Computed Fermi velocity, formation energy, product of resistivity and mean free path and mean nearest-neighbour distance for crystals of two elements

Below are Fermi velocity, formation energy, product of resistivity and mean free path and mean nearest-neighbour distance of 9 crystals of two elements, calculated with PBE using GPAW 26.7.0.

| crystal | structure | mean Fermi velocity (×10⁵ m/s) | formation energy (eV/atom) | resistivity × mean free path (×10⁻¹⁶ Ω m²) | mean nearest-neighbour distance (Å) |
|---|---|---|---|---|---|
| BaGe | Cmcm | 3.6 | -0.598 | 51.52 | 3.07 |
| ScGe | Cmcm | 4.4 | -0.832 | 15.82 | 2.70 |
| LaS | rock salt | 6.8 | -2.174 | 11.28 | 2.94 |
| Au3Pd | Cu3Au type | 8.0 | -0.067 | 9.98 | 2.91 |
| Co2Cu | CdI2 type | 4.0 | 0.074 | 7.89 | 2.46 |
| BePd | CsCl type | 6.0 | -0.572 | 7.80 | 2.45 |
| NbW | CsCl type | 7.7 | -0.048 | 6.83 | 2.80 |
| SiGe2 | fluorite | 11.4 | 0.385 | 6.18 | 2.69 |
| VFe | CsCl type | 2.9 | -0.135 | 5.95 | 2.50 |

- BaGe has the largest product of resistivity and mean free path (51.52 ×10⁻¹⁶ Ω m²), VFe the smallest (5.95 ×10⁻¹⁶ Ω m²).
- The product of resistivity and mean free path and the formation energy tend to move in opposite directions: larger product of resistivity and mean free path, lower formation energy.
- Co2Cu breaks the pattern relative to VFe, with a larger product of resistivity and mean free path (7.89 ×10⁻¹⁶ Ω m² vs 5.95 ×10⁻¹⁶ Ω m²) but a higher formation energy (0.074 eV/atom vs -0.135 eV/atom).
- The 3 crystals that contain germanium have a mean product of resistivity and mean free path of 24.51 ×10⁻¹⁶ Ω m², the others 8.29 ×10⁻¹⁶ Ω m².